Calculated change in volume per atom, maximum gap near the Fermi level and distance to the site's neighbours of point defects in crystals that contain hafnium

This page gives calculated change in volume per atom, maximum gap near the Fermi level and distance to the site's neighbours for 9 point defects in crystals that contain hafnium. The calculations were done in VASP at the PBEsol level.

| crystal | crystal structure | defect | change in volume (%) | max. gap near the Fermi level (eV) | mean distance to neighbours (Å) |
|---|---|---|---|---|---|
| Hf3Ge3N8 | R3 | S-doped, cell of 28 atoms | 4.82 | 1.5 | 2.41 |
| HfSnO4 | I4_1md | 12.5% N | 2.06 | 0.6 | 2.14 |
| Sr2HfTiO6 | I4/m | 16.7% N | 1.95 | 1.6 | 2.06 |
| ZrHfTiGeO8 | Pm | 12.5% N | 1.62 | 0.8 | 2.06 |
| HfSO | P2_13 | P-doped, cell of 24 atoms | 0.27 | 1.9 | 2.91 |
| HfO2 | P4_2/nmc | 12.5% F, −3% biaxial strain in the (001) plane | -0.55 | 3.5 | 2.27 |
| Hf2FeNiO6 | R3 | 12.5% Ga | -1.62 | 1.0 | 2.04 |
| Hf3N4 | Fd-3m | Al-doped, cell of 28 atoms | -1.64 | 1.0 | 1.98 |
| Sr3HfTi2O9 | P-3m1 | Ni-doped, cell of 30 atoms | -2.37 | 1.2 | 1.88 |

Of all crystals in the table, S-doped Hf3Ge3N8 has the largest change in volume per atom (4.82 %) and Ni-doped Sr3HfTi2O9 the smallest change in volume per atom (-2.37 %). There is a rough trend that the change in volume per atom is larger where the distance to the site's neighbours is larger. P-doped HfSO and HfSnO4 with 12.5% N do not follow this. The distance to the site's neighbours of P-doped HfSO is larger (2.91 Å versus 2.14 Å), but its change in volume per atom of 0.27 % is smaller than the 2.06 % of HfSnO4 with 12.5% N. Likewise, HfO2 with 12.5% F has the larger distance to the site's neighbours when set against Sr2HfTiO6 with 16.7% N (2.27 Å and 2.06 Å), yet its change in volume per atom is smaller, with -0.55 % for HfO2 with 12.5% F and 1.95 % for Sr2HfTiO6 with 16.7% N. Sr2HfTiO6 with 16.7% N and Hf2FeNiO6 with 12.5% Ga have nearly the same distance to the site's neighbours (2.06 Å and 2.04 Å), but clearly different changes in volume per atom (1.95 % and -1.62 %).